# The surface energy and mean nearest-neighbour distance of films that contain palladium

The table below gives the surface energy and mean nearest-neighbour distance of 11 films that contain palladium. All values come from PBEsol calculations carried out in VASP.

| crystal | crystal structure | film | surface energy (J/m²) | mean nearest-neighbour distance (Å) |
|---|---|---|---|---|
| PdPtSe4(001) | P2_1/c | 11.8 Å | 0.63 | 2.39 |
| ThPd2Si2(100) | I4/mmm | 8.4 Å | 1.86 | 2.54 |
| AuPd(110) | P4/mmm | 12.0 Å | 1.60 | 2.79 |
| PdPtTe2(11-20) | P-3m1 | 10.5 Å | 0.64 | 2.68 |
| Pd2PtBi3(11-20) | R-3c | 7.4 Å | 0.78 | 2.76 |
| NiPd(10-10) | P-3m1 | 6.9 Å | 1.71 | 2.45 |
| Pd2SiGe(100) | P2_1 | 14.8 Å | 0.83 | 2.47 |
| CoPd(11-20) | WC type | 5.3 Å | 2.11 | 2.40 |
| Ag2PdSn(11-20) | P3m1 | 4.6 Å | 0.92 | 2.69 |
| TiZnPd2(110) | P4/mmm | 4.6 Å | 1.38 | 2.56 |
| Ag2Pd3Sn(010) | C2/m | 8.3 Å | 1.38 | 2.72 |

Across the table, the surface energy and the mean nearest-neighbour distance vary without a recognizable pattern. CoPd(11-20) shows the highest surface energy in the table (2.11 J/m²), while PdPtSe4(001) shows the lowest (0.63 J/m²).